The table below lists distance to the site's neighbours and maximum gap near the Fermi level for 9 point defects in crystals that contain carbon. All values were calculated at the r2SCAN level with the unnamed code.

```
crystal	crystal structure	defect	mean distance to neighbours (Å)	max. gap near the Fermi level (eV)
CaCO3	R-3c	N-doped, cell of 40 atoms	1.3095	3.39
C	diamond	6.25% N	1.6093	2.60
MgCN2	R-3m	Ge-doped, cell of 64 atoms	1.7457	2.28
ZnCN2	I-42d	Ga-doped, cell of 32 atoms	1.7557	2.09
Si7SnC8	R3m	3.12% B	1.9491	0.78
Si4SnC5	I-4m2	Sb-doped, cell of 50 atoms	2.0927	1.44
LaCO	C2/m	Y-doped, cell of 24 atoms	2.3141	3.36
Mg2C	antifluorite	6.25% Se	2.4144	0.55
Cd2AgCCl	P4mm	P-doped, cell of 40 atoms	2.4934	1.07
```

P-doped Cd2AgCCl has the largest distance to the site's neighbours in this set (2.4934 Å). The smallest value is that of N-doped CaCO3 (1.3095 Å). There is a tendency for the maximum gap near the Fermi level to be smaller in crystals whose distance to the site's neighbours is larger, with some exceptions. A counterexample is Y-doped LaCO against Ga-doped ZnCN2: its distance to the site's neighbours is larger (2.3141 Å against 1.7557 Å), but its maximum gap near the Fermi level of 3.36 eV is larger than the 2.09 eV of Ga-doped ZnCN2.